**Volume per atom and band gap for a set of crystals of space group C2**

This table summarizes volume per atom and band gap of 7 crystals of space group C2, as computed at the PBEsol level with VASP. No calculation enters the mean atomic mass, which is fixed by the formula.

\begin{tabular}{lrrr}
\hline
crystal & volume per atom (Å³) & band gap (eV) & mean atomic mass (u) \\
\hline
CdCuAgGeTe4 & 29.58 & 0.0 & 108.36 \\
AlGaIn2BSb5 & 28.51 & 0.0 & 94.60 \\
Cd2Cu3AgGe2Te8 & 28.80 & 0.0 & 105.59 \\
Hf6Ta2Si2GeC & 16.70 & 0.0 & 131.14 \\
AlAgTeS & 24.74 & 0.9 & 73.63 \\
Zn2Si2AsP3 & 19.35 & 1.1 & 44.35 \\
Li4YNbO6 & 10.08 & 3.5 & 25.46 \\
\hline
\end{tabular}

- In general, volume per atom falls as band gap rises in this set.
- This does not hold for AlAgTeS and Hf6Ta2Si2GeC: AlAgTeS has the larger band gap (0.9 eV against 0.0 eV), but its volume per atom is larger (24.74 Å³ against 16.70 Å³).
- The largest volume per atom in the table belongs to CdCuAgGeTe4 (29.58 Å³), the smallest to Li4YNbO6 (10.08 Å³).
- The 3 crystals that contain silver have a mean volume per atom of 27.71 Å³, the others 18.66 Å³.